**Films that contain phosphorus, surface energy and mean nearest-neighbour distance from calculation**

We report calculated surface energy and mean nearest-neighbour distance for 7 films that contain phosphorus. Calculations used PET-MAD-S 1.6 in UPET.

| crystal | crystal structure | film | surface energy (J/m²) | mean nearest-neighbour distance (Å) |
|---|---|---|---|---|
| Al4SbAs2P(11-20) | P3m1 | 4.1 Å | 0.581 | 2.39 |
| In2SbP(11-20) | P3m1 | 6.6 Å | 0.474 | 2.60 |
| In6AsP5(010) | Cm | 6.3 Å | 0.771 | 2.54 |
| AlGaPN(11-20) | R3m | 8.7 Å | 0.521 | 1.93 |
| AlIn2SbP2(11-20) | P-3m1 | 5.7 Å | 0.610 | 2.61 |
| Al2GaInP4(010) | Cm | 6.0 Å | 0.927 | 2.36 |
| SrPdP(11-20) | P6_3/mmc | 10.2 Å | 1.101 | 2.60 |

No correlation between mean nearest-neighbour distance and surface energy can be identified from these values.